Table: maximum gap near the Fermi level and outward shift of the neighbours for point defects in crystals that contain iodine

Each row of the table is one of 8 point defects in crystals that contain iodine. The maximum gap near the Fermi level and outward shift of the neighbours are given for each. The calculations used LDA and were run in CP2K.

```
crystal   crystal structure                                                                   defect  max. gap near the Fermi level (eV)  mean outward shift of neighbours (Å)
MgScSe2I              I-4m2                                              I vacancy, cell of 24 atoms                                 1.6                                 0.175
TlI                  I4/mmm      Tl vacancy, +1% biaxial strain in the (001) plane, cell of 31 atoms                                 1.8                                 0.128
K3I2Cl                 C2/m  Cl vacancy, +2.4% biaxial strain in the (11-20) plane, cell of 23 atoms                                 2.6                                 0.110
Sn2I3Br                P3m1                                       I-on-Br antisite, cell of 24 atoms                                 1.5                                 0.069
LaIO                 P4/nmm                                              I vacancy, cell of 23 atoms                                 2.5                                −0.003
Bi2I5Br                  Cm                         Br-on-I antisite (site 1 of 3), cell of 24 atoms                                 2.0                                −0.013
Cd2I3Cl                R-3m                                       Cl-on-I antisite, cell of 24 atoms                                 1.8                                −0.039
CuI             zinc blende                                             Cu vacancy, cell of 31 atoms                                 1.4                                −0.074
```

Which crystal has the largest outward shift of the neighbours? It is the I vacancy in MgScSe2I, at 0.175 Å. The smallest belongs to the Cu vacancy in CuI, at −0.074 Å. Look at the maximum gap near the Fermi level and outward shift of the neighbours columns side by side. No clear trend appears in this set.